Using GPAW with PBE, I obtained gap between filled and empty levels, substitution energy and distance to the site's neighbours for 6 sulfur-doped crystals that contain selenium. These are listed in the table.

| crystal | crystal structure | defect | gap between filled and empty levels (eV) | substitution energy (eV) | mean distance to neighbours (Å) |
|---|---|---|---|---|---|
| GeSe | – | S-doped, sheet, cell of 36 atoms | 1.15 | -0.05 | 2.4824 |
| Ge2SnTe2Se | P3m1 | S-doped, cell of 24 atoms | 0.31 | -0.16 | 2.5283 |
| GaAgSe2 | I-42d | S-doped, cell of 32 atoms | 0.24 | -0.08 | 2.4582 |
| Na2Ga2Se3 | C2/m | S-doped, cell of 28 atoms | 1.23 | -0.14 | 2.3848 |
| MgZn2HgSe4 | Pmm2 | S-doped, cell of 32 atoms | 0.77 | -0.04 | 2.4969 |
| As2Se3 | – | S-doped, sheet, cell of 30 atoms | 0.66 | 0.06 | 2.4887 |

In this table, knowing the substitution energy of a crystal tells me little about its distance to the site's neighbours.

Here every defect is neutral, and the energies count atoms as exchanged with the pure elements.